**Density of states near the Fermi level and Fermi velocity across a set of crystals of space group P4/mmm**

Below are the density of states near the Fermi level and Fermi velocity of 14 crystals of space group P4/mmm. All values come from calculations with WC in FLEUR MaX-R8.1. All calculations start from structures previously relaxed with PBE.

```
crystal  DOS within 0.2 eV of the Fermi level (states/eV per atom)  mean Fermi velocity (×10⁵ m/s)
HfTiCN                                                        0.29                            6.71
Cu2AgSn                                                       0.31                           10.78
SiH2Se                                                        0.34                            6.53
NaBi                                                          0.40                            9.64
TaWC2                                                         0.40                            8.29
HfNiSi2                                                       0.46                            5.10
ZrNiSi2                                                       0.47                            4.82
TiNiSi2                                                       0.49                            4.17
TiPdSi2                                                       0.50                            4.32
AlGaCo2                                                       0.53                            2.53
NbAl                                                          0.57                            5.07
FeNi                                                          0.64                            4.52
IrRu                                                          0.93                            6.69
CoAu                                                          1.26                            2.92
```

Of all entries, CoAu shows the highest density of states near the Fermi level and HfTiCN the lowest, with 1.26 states/eV per atom and 0.29 states/eV per atom respectively. Where the Fermi velocity is higher, the density of states near the Fermi level is usually lower.

With a Fermi velocity of 6.69 ×10⁵ m/s, IrRu exceeds TiNiSi2 (4.17 ×10⁵ m/s) in this respect, yet the density of states near the Fermi level of IrRu, 0.93 states/eV per atom, is higher than that of TiNiSi2, 0.49 states/eV per atom. Along the series TiNiSi2 0.49 states/eV per atom, ZrNiSi2 0.47 states/eV per atom, HfNiSi2 0.46 states/eV per atom, where one element moves down its group, the density of states near the Fermi level falls at each step. With a Fermi velocity of 6.71 ×10⁵ m/s for HfTiCN and 6.69 ×10⁵ m/s for IrRu, the two are almost alike in this respect, while their densities of states near the Fermi level of 0.29 states/eV per atom and 0.93 states/eV per atom differ clearly.